### Formation energy, maximum atomic spin moment and volume per atom computed for crystals of space group C2/c

For this table I ran VASP 6.6.1 with PBE+U on 12 crystals of space group C2/c and took their formation energy, maximum atomic spin moment and volume per atom from the output. Keep in mind that the mean atomic mass is not a computed result. It is fixed by the composition. Whether all these crystals can be made is not something these calculations reveal, and some of them exist only on paper.

```
crystal     formation energy (eV/atom)  max. spin moment of an atom (μB)  volume per atom (Å³)  mean atomic mass (u)
Eu3B2Se6                        -1.408                              6.74                 26.62                  86.5
Gd2SeCl4                        -2.576                              6.86                 25.66                  76.5
Cs3Mn2O2F7                      -2.553                              2.83                 19.58                  48.1
K2Zn2CoO4                       -1.599                              2.64                 15.25                  36.9
MnSe2O5                         -1.492                              4.63                 15.22                  36.6
Na2NiP2O7                       -2.421                              1.79                 13.43                  23.2
GaInFe2O5                       -1.826                              3.73                 12.66                  41.8
MnCoBi2O6                       -1.643                              3.31                 12.26                  62.8
Ta2Zn2CoO8                      -2.550                              2.74                 11.64                  52.3
FeCuW2O8                        -1.870                              3.80                 11.63                  51.3
NiAgSi2O6                       -2.241                              1.82                 11.52                  31.9
Na3LiV2O6                       -2.285                              1.05                 10.83                  22.8
```

I see a general trend: a higher mean atomic mass usually comes with a larger maximum atomic spin moment. An exception I noticed is Ta2Zn2CoO8: its mean atomic mass of 52.3 u is above the 36.6 u of MnSe2O5, but its maximum atomic spin moment, 2.74 μB, is smaller than the 4.63 μB I get for MnSe2O5. I averaged the maximum atomic spin moment separately: 6.08 μB for the 3 crystals that contain selenium, and 2.63 μB for the rest. I get the largest maximum atomic spin moment for Gd2SeCl4 (6.86 μB) and the smallest maximum atomic spin moment for Na3LiV2O6 (1.05 μB).